This table brings together 14 crystals of two elements and reports their volume per atom, formation energy and minimum optical phonon frequency, which we compute with PET-OMAD-S in UPET.

```
crystal     structure  volume per atom (Å³)  formation energy (eV/atom)  min. optical phonon at Γ (cm⁻¹)
Ge3N4           I-43d                11.279                       -0.15                            141.2
MoSi2          P6_222                13.216                       -0.58                            183.8
CuAg2          I4/mcm                15.255                        0.11                             64.6
NbP         NiAs type                15.562                       -1.04                            179.5
Zn2Si    antifluorite                16.391                        0.10                            132.8
Hf3Pt4         I4/mmm                17.609                       -0.95                             56.1
Ta5Nb            P2/m                17.654                        0.00                             58.0
ScAl2     cubic Laves                17.762                       -0.49                            123.4
IrPb             R-3m                19.356                        0.61                            101.0
LaPt2     cubic Laves                19.598                       -1.13                             48.0
Hf2Au          I4/mmm                19.844                       -0.45                             83.5
YGa              Cmcm                23.127                       -0.70                             96.4
Si5Sn3           Amm2                24.872                        0.14                             34.0
Ge7Pb5             P3                29.996                        0.24                             22.9
```

A larger volume per atom usually goes with a lower minimum optical phonon frequency, although the trend is not strict. ScAl2 and CuAg2 run against this trend: ScAl2 has the larger volume per atom (17.762 Å³ against 15.255 Å³), yet its minimum optical phonon frequency is higher, 123.4 cm⁻¹ against 64.6 cm⁻¹. Ge7Pb5 has the lowest minimum optical phonon frequency of the set and MoSi2 the highest, with 22.9 cm⁻¹ and 183.8 cm⁻¹.